The volumes per atom reported here for 11 crystals that contain copper are calculated values. I obtained them with PBEsol, as implemented in Quantum ESPRESSO, and list them in the table. The mean atomic mass follows from the formula and does not depend on the calculations.

```
crystal	structure	mean atomic mass (u)	volume per atom (Å³)
GaNiCu	P3m1	64.0	12.161
ScIn2Cu3O6	P-3m1	46.8	13.193
Ba2LaCu3O7	Pmmm	55.1	13.538
MnCuAs	P4/nmm	64.5	13.542
Na3Cu5O4	Cm	37.6	13.632
CuPb2O3	Immm	87.7	14.782
NbCu3S4	I-42m	51.5	18.099
LiCuAgSe2	C2/m	67.3	20.903
KTaCu2Se4	Ama2	82.9	24.850
CuAgHgGeTe4	Ama2	119.4	29.921
Cu2SnPbTe4	I-4	120.4	31.984
```

The mean atomic mass and the volume per atom broadly go together in this table. A higher mean atomic mass usually comes with a larger volume per atom. This does not hold for GaNiCu and Na3Cu5O4. Although GaNiCu has the higher mean atomic mass (64.0 u against 37.6 u), its volume per atom (12.161 Å³) is smaller than that of Na3Cu5O4 (13.632 Å³). I find a mean volume per atom of 13.786 Å³ for the 4 crystals that contain oxygen, and of 21.637 Å³ for the rest. The calculated volume per atom is smallest for GaNiCu, with 12.161 Å³, and largest for Cu2SnPbTe4, with 31.984 Å³. Calculations of this kind do not show whether all of these crystals can be made, and some of them exist only on paper.